# Computed change in volume per atom, substitution energy, maximum atomic spin moment and gap between filled and empty levels of selected point defects in crystals that contain oxygen

The following table gives calculated change in volume per atom, substitution energy, maximum atomic spin moment and gap between filled and empty levels for 8 point defects in crystals that contain oxygen. The calculations used optPBE-vdW and were carried out with VASP.

| crystal | crystal structure | defect | change in volume (%) | substitution energy (eV) | max. spin moment of an atom (μB) | gap between filled and empty levels (eV) |
|---|---|---|---|---|---|---|
| InGaZnO4 | R3m | Cr-doped, cell of 28 atoms | -2.5 | -0.66 | 2.8 | 0.483 |
| CaWO4 | I4_1/a | V-doped, cell of 24 atoms | -1.0 | 1.71 | 0.2 | 0.000 |
| La2O3 | P-3m1 | V-doped, cell of 45 atoms | -0.7 | 4.06 | 1.7 | 0.871 |
| MgO | rock salt | Ni-doped, cell of 54 atoms | -0.1 | 4.33 | 1.5 | 1.832 |
| Li3PO4 | Pmn2_1 | N-doped, cell of 32 atoms | 1.1 | 5.54 | 0.5 | 0.622 |
| ZnO | zinc blende | Ag-doped, cell of 32 atoms | 1.8 | 3.83 | 0.2 | 0.000 |
| AlAgO2 | Pna2_1 | P-doped, cell of 32 atoms | 3.8 | 4.96 | 0.2 | 0.152 |
| ScVO4 | I4_1/a | In-doped, cell of 24 atoms | 5.6 | 7.10 | 0.5 | 0.202 |

As a tendency, the gap between filled and empty levels is larger for crystals whose maximum atomic spin moment is larger. Cr-doped InGaZnO4 and Ni-doped MgO run against the tendency: with a maximum atomic spin moment of 2.8 μB against 1.5 μB, Cr-doped InGaZnO4 has the larger maximum atomic spin moment, whereas its gap between filled and empty levels, 0.483 eV against 1.832 eV, is smaller.

The defects are neutral, and their energies are for atoms exchanged with the pure elements.